Calculated net spin moment per atom and lattice parameter a of crystals of the WC type

This table gives calculated values of the net spin moment per atom and lattice parameter a for 10 crystals of the WC type. The calculations were carried out with r2SCAN in VASP 6.6.1.

```
crystal  net moment per atom (μB)   a (Å)
FeCo                        2.325  2.4790
FeNi                        1.690  2.4945
FeCu                        1.399  2.5176
CoPd                        1.154  2.6738
CoCu                        0.878  2.4715
TaCo                        0.705  2.8544
NiPt                        0.594  2.7224
VC                          0.408  2.8386
TiN                         0.378  2.8917
TiAl                        0.320  2.8697
```

In general, the lattice parameter a is smaller where the net spin moment per atom is larger, with some exceptions. A case that does not fit is that of FeNi and CoCu. The net spin moment per atom is 1.690 μB for FeNi and 0.878 μB for CoCu, and the lattice parameter a is 2.4945 Å and 2.4715 Å, so the crystal with the larger net spin moment per atom here has the larger lattice parameter a. The lattice parameter a ranges from 2.4715 Å for CoCu to 2.8917 Å for TiN. The mean lattice parameter a is 2.4970 Å among the 3 crystals that contain iron and 2.7603 Å among those that do not.